# Values of minimum direct gaps across crystals that contain cadmium

This table holds the minimum direct gaps for 16 crystals that contain cadmium. None of it is measured: the numbers were computed with HSE06@PBE, using GPAW. Before these calculations, all structures had been relaxed with PBE. We list the mean atomic mass for reference only, since it comes from the formula and not from the calculations.

```
crystal               minimum direct gap (eV)  mean atomic mass (u)
Mg2ZnCdO4 (P4mm)                        3.193                  36.3
ZnCd3Se4 (Cm)                           1.426                  89.8
Cd3Br4F2 (I4/mmm)                       2.783                  77.2
MgCd3SeS3 (Pm)                          2.075                  67.1
CaCdHg6S8 (P-42m)                       1.004                 100.8
Sr3CdPtO6 (R-3c)                        3.657                  60.6
CdHgPCl (Pmm2)                          1.898                  94.9
Mg3Zn4CdTe8 (Pm)                        2.013                  91.7
Zn3CdTe4 (P3m1)                         1.526                 102.4
Mg2CdHgTe4 (Cm)                         1.612                 109.0
Cs2Cd2Br3Cl3 (P-6m2)                    4.255                  83.7
ZnCdTe2 (Pmn2_1)                        1.458                 108.2
Lu2CdS4 (spinel)                        2.165                  84.4
Mg2ZnCdO4 (Amm2)                        2.961                  36.3
Mg3CdTe4 (P-43m)                        2.505                  87.0
Cd3Se2S (I-4m2)                         1.416                  87.9
```

On the whole, the mean atomic mass goes down as the minimum direct gap goes up. Expect some exceptions. An exception to watch for is Mg2CdHgTe4. Its minimum direct gap of 1.612 eV is above the 1.416 eV of Cd3Se2S, and still its mean atomic mass (109.0 u) is higher than that of Cd3Se2S (87.9 u). The 3 crystals that contain oxygen have a mean minimum direct gap of 3.270 eV. The others average 2.010 eV. No crystal in the table has a minimum direct gap above that of Cs2Cd2Br3Cl3 (4.255 eV) or below that of CaCdHg6S8 (1.004 eV).